## Results for point defects in crystals that contain oxygen: maximum gap near the Fermi level and substitution energy

The table lists the maximum gap near the Fermi level and substitution energy of 7 point defects in crystals that contain oxygen, which we calculate with r2SCAN in the unnamed code.

| crystal | crystal structure | defect | max. gap near the Fermi level (eV) | substitution energy (eV) |
|---|---|---|---|---|
| NiMoO4 | P2/c | Ga-doped, cell of 24 atoms | 1.23 | -1.24 |
| Na3VO4 | I-42m | Sn-doped, cell of 32 atoms | 3.84 | 7.36 |
| SnSiO4 | Cmmm | Nb-doped, cell of 24 atoms | 2.10 | -2.41 |
| SrTiO3 | I4/mcm | W-doped, cell of 40 atoms | 1.94 | 9.05 |
| TiO2 | Pnma | Se-doped, cell of 24 atoms | 1.70 | 4.91 |
| Sc2GaInO6 | R3 | Sn-doped, cell of 40 atoms | 3.61 | 2.59 |
| LiLa2FeO6 | R-3 | S-doped, cell of 40 atoms | 0.96 | 3.81 |

In this table, substitution energy and maximum gap near the Fermi level show no clear relation. The substitution energy ranges from -2.41 eV for Nb-doped SnSiO4 to 9.05 eV for W-doped SrTiO3. Defect energies refer to neutral defects, with atoms exchanged with the pure elements.